### Formation energy, mean nearest-neighbour distance and effective electron mass in crystals that contain zinc

The table below lists the formation energy, mean nearest-neighbour distance and effective electron mass of 10 crystals that contain zinc, all calculated with r2SCAN in VASP 6.6.1.

| crystal | formation energy (eV/atom) | mean nearest-neighbour distance (Å) | electron mass (mₑ) |
|---|---|---|---|
| Mg3ZnO4 (P3m1) | -2.594 | 1.970 | 0.337 |
| MgZnGa4O8 (F-43m) | -2.228 | 1.978 | 0.278 |
| MgZn4CdO6 (Cmmm) | -1.691 | 2.102 | 0.213 |
| YZnSiN3 (Cc) | -1.258 | 1.861 | 0.636 |
| ZnAgAsO4 (I-4) | -1.239 | 1.835 | 0.348 |
| MgZnSe2 (Cm) | -1.148 | 2.485 | 0.177 |
| CaZn6CdS8 (P-42m) | -1.055 | 2.386 | 0.204 |
| MgZnCdSe3 (P3m1) | -1.002 | 2.530 | 0.146 |
| Zn3TeSeS (Imm2) | -0.757 | 2.446 | 0.143 |
| ZnCd6HgSe8 (P1) | -0.694 | 2.594 | 0.084 |

A larger effective electron mass usually goes together with a lower formation energy in this table. Not every pair follows this rule. With 0.636 mₑ against 0.337 mₑ, YZnSiN3 has a larger effective electron mass than Mg3ZnO4, but its formation energy is higher: -1.258 eV/atom compared with -2.594 eV/atom. The mean formation energy is -1.938 eV/atom among the 4 crystals that contain oxygen and -0.986 eV/atom among those that do not.